The table lists 8 films with (100) faces with their mean nearest-neighbour distance, minimum direct gap and ionisation energy, calculated with optB88-vdW in CP2K.

```
crystal           crystal structure    film  mean nearest-neighbour distance (Å)  minimum direct gap (eV)  ionisation energy (eV)
RbAuI3(100)                    C2/m  11.7 Å                                2.904                      0.6                    5.19
Sc2GeTe2Se2(100)               Imm2   8.5 Å                                2.687                      0.6                    4.91
SrS3(100)                      Aea2  10.1 Å                                2.334                      0.9                    4.73
HfSnO4(100)                    Cmmm  16.9 Å                                2.049                      1.2                    7.66
ZrO2(100)                  P4_2/nmc   3.6 Å                                2.004                      3.6                    6.61
HfNF(100)                    Pmn2_1   5.0 Å                                1.986                      2.2                    5.75
TiO2(100)                  I4_1/amd   3.8 Å                                1.845                      3.0                    7.73
NaBF4(100)                     Cmcm   6.8 Å                                1.563                      8.0                    9.74
```

The minimum direct gap and the mean nearest-neighbour distance tend to move in opposite directions: a larger minimum direct gap usually means a smaller mean nearest-neighbour distance. ZrO2(100) and HfNF(100) go against this tendency: ZrO2(100) has the larger minimum direct gap (3.6 eV against 2.2 eV), yet its mean nearest-neighbour distance, 2.004 Å, is larger than that of HfNF(100), 1.986 Å. The mean nearest-neighbour distance ranges from 1.563 Å for NaBF4(100) to 2.904 Å for RbAuI3(100).